### Results for point defects in crystals that contain hafnium: outward shift of the neighbours, gap between filled and empty levels and maximum shift of a host atom

Calculations with PBE, carried out in VASP, provided the outward shift of the neighbours, gap between filled and empty levels and maximum shift of a host atom of the 10 point defects in crystals that contain hafnium given in the table.

| crystal | crystal structure | defect | mean outward shift of neighbours (Å) | gap between filled and empty levels (eV) | max. shift of a host atom (Å) |
|---|---|---|---|---|---|
| MgHf2ZnO6 | R3 | Hf vacancy (site 2 of 2), cell of 39 atoms | 0.0 | 0.00 | 2.96 |
| Zr3HfO8 | Amm2 | Hf-on-Zr antisite (site 2 of 2), cell of 24 atoms | 0.0 | 4.17 | 0.02 |
| HfPdSi | Pnma | Pd-on-Hf antisite, cell of 24 atoms | 0.0 | 0.00 | 0.08 |
| ZrHf2TiO8 | I-42m | Zr-on-Hf antisite, cell of 24 atoms | 0.0 | 3.34 | 0.01 |
| ZrHfO4 | Pmmn | Zr-on-Hf antisite, cell of 48 atoms | 0.0 | 4.19 | 0.02 |
| Hf2SiSnO8 | I-4m2 | Sn-on-Hf antisite (8-fold site), cell of 24 atoms | 0.0 | 2.43 | 0.07 |
| HfPtSi | half-Heusler | Si vacancy, cell of 23 atoms | 0.1 | 0.00 | 0.07 |
| La2HfWO8 | Pc | La vacancy (site 2 of 2), cell of 23 atoms | 0.2 | 0.00 | 0.56 |
| HfTiS4 | Pc | Ti vacancy, cell of 23 atoms | 0.2 | 0.00 | 0.87 |
| HfTiO4 | Pmn2_1 | Ti vacancy, cell of 23 atoms | 0.4 | 0.62 | 1.25 |

Where the gap between filled and empty levels is larger, the maximum shift of a host atom is mostly smaller. One deviation from the trend is found when the Ti vacancy in HfTiO4 is compared with the Pd-on-Hf antisite in HfPdSi: with a larger gap between filled and empty levels (0.62 eV against 0.00 eV), the Ti vacancy in HfTiO4 nevertheless has a maximum shift of a host atom that is larger (1.25 Å against 0.08 Å).